# Table of minimum optical phonon frequency, maximum zone-centre phonon frequency without LO shift, mean nearest-neighbour distance and formation energy for crystals that contain copper

We calculated the minimum optical phonon frequency, maximum zone-centre phonon frequency without LO shift, mean nearest-neighbour distance and formation energy of 10 crystals that contain copper. The method was SevenNet-l3i5. The program was SevenNet. The results are collected in the table below.

<table>
<tr><th>crystal</th><th>min. optical phonon at Γ (cm⁻¹)</th><th>max. phonon at Γ, no LO shift (cm⁻¹)</th><th>mean nearest-neighbour distance (Å)</th><th>formation energy (eV/atom)</th></tr>
<tr><td>GaCuO2 (Cmmm)</td><td>-78.61</td><td>554.12</td><td>1.924</td><td>-1.13</td></tr>
<tr><td>In3Cu5O4 (C2)</td><td>-42.77</td><td>573.67</td><td>1.965</td><td>-0.45</td></tr>
<tr><td>Al2Cd4CuIr (R3m)</td><td>-26.68</td><td>306.93</td><td>2.665</td><td>-0.04</td></tr>
<tr><td>Cu4Au3PdSn4 (Amm2)</td><td>27.00</td><td>187.69</td><td>2.689</td><td>-0.15</td></tr>
<tr><td>Al2Cu3Ag3 (R-3m)</td><td>48.45</td><td>240.89</td><td>2.559</td><td>-0.05</td></tr>
<tr><td>Zn4Cu2AuRh (Pmmm)</td><td>69.85</td><td>205.15</td><td>2.625</td><td>-0.22</td></tr>
<tr><td>BaMnCu2 (P4/mmm)</td><td>81.99</td><td>212.04</td><td>2.673</td><td>0.29</td></tr>
<tr><td>NiCuAgPd (Cm)</td><td>91.10</td><td>232.56</td><td>2.653</td><td>0.10</td></tr>
<tr><td>CoCu (R-3m)</td><td>119.79</td><td>294.76</td><td>2.503</td><td>0.12</td></tr>
<tr><td>CoCu (WC type)</td><td>125.38</td><td>293.90</td><td>2.502</td><td>0.12</td></tr>
</table>

There is a tendency in the table. Crystals with a higher minimum optical phonon frequency generally show a higher formation energy. It holds for most crystals, but not necessarily for all. Not every crystal follows this trend. Compare Zn4Cu2AuRh with Al2Cd4CuIr. Zn4Cu2AuRh has the higher minimum optical phonon frequency of the two, 69.85 cm⁻¹ against -26.68 cm⁻¹. Yet its formation energy is lower, -0.22 eV/atom against -0.04 eV/atom. Let us start with the formation energy. BaMnCu2 has the highest formation energy in the table, at 0.29 eV/atom. GaCuO2 has the lowest, at -1.13 eV/atom. A phonon frequency can come out imaginary. In this table such a frequency is shown with a minus sign. So a negative entry means that this form of the structure is not stable. One caution applies here. Some of these crystals exist only on paper. Calculations of this kind do not tell us whether all of them can be made.